For 9 films that contain cadmium, the band gap, ionisation energy and electron affinity were calculated in GPAW at the PBEsol+D3(BJ) level and are listed below. The crystal structures had been relaxed with PBE before these calculations.

| crystal | crystal structure | film | band gap (eV) | ionisation energy (eV) | electron affinity (eV) |
|---|---|---|---|---|---|
| LiCdAs(110) | half-Heusler | 11.2 Å | 0.327 | 4.255 | 3.93 |
| CdTe(110) | – | 12 Å, Te at the surface | 1.233 | 5.310 | 4.08 |
| ZnCdTe2(11-20) | R3m | 9.0 Å | 1.472 | 5.339 | 3.87 |
| Cd3Te2Se(10-10) | – | 12 Å, Se at the surface | 1.018 | 5.567 | 4.55 |
| CdHgTeS(11-20) | P3m1 | 8.9 Å | 1.066 | 5.582 | 4.52 |
| CdSe(11-20) | NiAs type | 10.2 Å | 0.680 | 5.628 | 4.95 |
| Cd3TeSeS(11-20) | P3m1 | 4.4 Å | 1.950 | 5.761 | 3.81 |
| ZnCdSeS(11-20) | P3m1 | 4.1 Å | 2.463 | 6.171 | 3.71 |
| CdF2(111) | fluorite | 19.0 Å | 2.819 | 8.299 | 5.48 |

Of all entries, CdF2(111) has the largest band gap at 2.819 eV, while LiCdAs(110) has the smallest at 0.327 eV. Where band gap is larger, ionisation energy is usually higher too. Compare CdTe(110) with CdSe(11-20). The band gap of CdTe(110) is larger (1.233 eV against 0.680 eV), yet its ionisation energy (5.310 eV) is lower than that of CdSe(11-20) (5.628 eV).